The distance to the site's neighbours and change in volume per atom below were calculated for 7 gold-doped crystals with PET-OMAD-S, using UPET.

```
crystal	crystal structure	defect	mean distance to neighbours (Å)	change in volume (%)
PtSb	NiAs type	Au-doped, cell of 32 atoms	2.812	0.8
PdPt3Si4	Pm	Au-doped, cell of 32 atoms	2.702	0.7
ZnCu2SiTe4	I-42m	Au-doped, cell of 32 atoms	2.694	0.3
Co3IrSi4	R3	Au-doped, cell of 32 atoms	2.628	1.1
Cu2ZnSnS4	I-4	Au-doped, cell of 32 atoms	2.428	0.7
NiSi3P4	I-42m	Au-doped, cell of 32 atoms	2.357	2.0
CuSbS2	Pnma	Au-doped, cell of 32 atoms	2.350	0.7
```

At 2.0 %, the change in volume per atom of Au-doped NiSi3P4 is the largest in the table. At 0.3 %, that of Au-doped ZnCu2SiTe4 is the smallest. The distance to the site's neighbours says little about the change in volume per atom in this set of crystals.

The change in volume per atom averages 0.6 % among the 3 crystals that contain copper and 1.1 % among the rest. Compare Au-doped NiSi3P4 and Au-doped CuSbS2: nearly equal distance to the site's neighbours (2.357 Å, 2.350 Å), clearly different change in volume per atom (2.0 %, 0.7 %).